Calculated transverse speed of sound, density and elastic constant C33: crystals of space group P-3m1

Let me start with what is in the table: 11 crystals of space group P-3m1 and their transverse speed of sound, density and elastic constant C33, each value from a SevenNet 0.13.0 calculation with SevenNet-l3i5.

| crystal | transverse speed of sound (km/s) | density (g/cm³) | C33 (GPa) |
|---|---|---|---|
| SrCa2P2 | 2.849 | 2.65 | 46.95 |
| ScGa2InS6 | 2.380 | 3.82 | 95.11 |
| ScGa2InSe6 | 1.395 | 4.90 | 27.58 |
| Al3CuRh | 2.739 | 5.32 | 252.05 |
| ScGa2InO6 | 3.635 | 5.64 | 255.09 |
| AlGa2InO6 | 3.424 | 5.70 | 289.81 |
| MnCrAs2 | 2.769 | 6.53 | 153.63 |
| Ba3Zr2HfO9 | 3.703 | 6.67 | 260.80 |
| Zr3HfTi2N6 | 4.017 | 7.74 | 372.65 |
| ZrTi2Pb3O9 | 2.968 | 7.81 | 182.55 |
| Co2Ir | 2.840 | 13.86 | 369.09 |

Of all the crystals here, Zr3HfTi2N6 gives the highest transverse speed of sound, 4.017 km/s, and ScGa2InSe6 the lowest transverse speed of sound, 1.395 km/s. Broadly, crystals with a higher transverse speed of sound also have a higher elastic constant C33, though not every pair follows this.

Take SrCa2P2 and Al3CuRh, though. The transverse speed of sound of SrCa2P2 is higher, 2.849 km/s to 2.739 km/s, but its elastic constant C33, at 46.95 GPa, is lower than the 252.05 GPa of Al3CuRh. Next, ScGa2InO6 and Co2Ir give us one more exception. Even though ScGa2InO6 has the higher transverse speed of sound (3.635 km/s, compared with 2.840 km/s for Co2Ir), the elastic constant C33 of ScGa2InO6 is lower, at 255.09 GPa against 369.09 GPa. Look at SrCa2P2 and Co2Ir. Their transverse speed of sound is nearly the same (2.849 km/s, 2.840 km/s), but the elastic constant C33 is not: 46.95 GPa for SrCa2P2, 369.09 GPa for Co2Ir.